## Crystals of space group P4/mmm, computed densities of states near the Fermi level

Calculated densities of states near the Fermi level for 10 crystals of space group P4/mmm follow. Method: r2SCAN, program: GPAW. Atomic masses were taken from the formulas. They are not calculation output.

```
crystal,DOS within 0.2 eV of the Fermi level (states/eV per atom),mean atomic mass (u)
BaAl2PbO6,0.4,49
Mg2ZnGeO4,0.0,31
MnFePt6,0.6,160
Ti2TaRu4Mo,1.1,97
Al5Ag3,0.3,57
CaGe2Sn,0.4,76
LaTiAl2O6,0.1,34
NbRu6Mo,1.0,99
Ba2GePbO6,0.3,65
Nb2PtRu,0.7,120
```

Density of states near the Fermi level ranges from 0.0 states/eV per atom for Mg2ZnGeO4 to 1.1 states/eV per atom for Ti2TaRu4Mo. Crystals with a higher density of states near the Fermi level mostly have a higher mean atomic mass as well. The tendency does not hold for Ti2TaRu4Mo and MnFePt6. Despite a higher density of states near the Fermi level (1.1 states/eV per atom against 0.6 states/eV per atom), Ti2TaRu4Mo has a lower mean atomic mass, 97 u against 160 u. Likewise, BaAl2PbO6 does not follow the tendency when set against Ba2GePbO6. Its density of states near the Fermi level is higher (0.4 states/eV per atom compared with 0.3 states/eV per atom), and still its mean atomic mass is lower (49 u compared with 65 u). For the 3 crystals that contain ruthenium, the mean density of states near the Fermi level comes to 0.9 states/eV per atom. The other crystals give 0.3 states/eV per atom.